Films that contain palladium: minimum direct gap and electron affinity

Below are the calculated minimum direct gap and electron affinity of 6 films that contain palladium. All values were obtained with r2SCAN in the unnamed code.

```
crystal,crystal structure,film,minimum direct gap (eV),electron affinity (eV)
ScPdSb(110),half-Heusler,8.9 Å,0.186,3.684
PdAsSe(110),P2_13,4.3 Å,0.282,4.887
ThPdSn(110),half-Heusler,9.5 Å,0.291,3.285
TiPdSi2(010),Pmc2_1,4.8 Å,0.320,4.482
Ba2PdO3(100),Immm,3.9 Å,1.306,0.926
Li2PdO2(010),Immm,3.8 Å,2.051,2.184
```

Where the electron affinity is larger, the minimum direct gap is usually smaller. PdAsSe(110) and ScPdSb(110) run against this tendency: PdAsSe(110) has the larger electron affinity (4.887 eV against 3.684 eV), yet its minimum direct gap is larger (0.282 eV against 0.186 eV). At 4.887 eV, the electron affinity of PdAsSe(110) is the largest in the set. That of Ba2PdO3(100), 0.926 eV, is the smallest.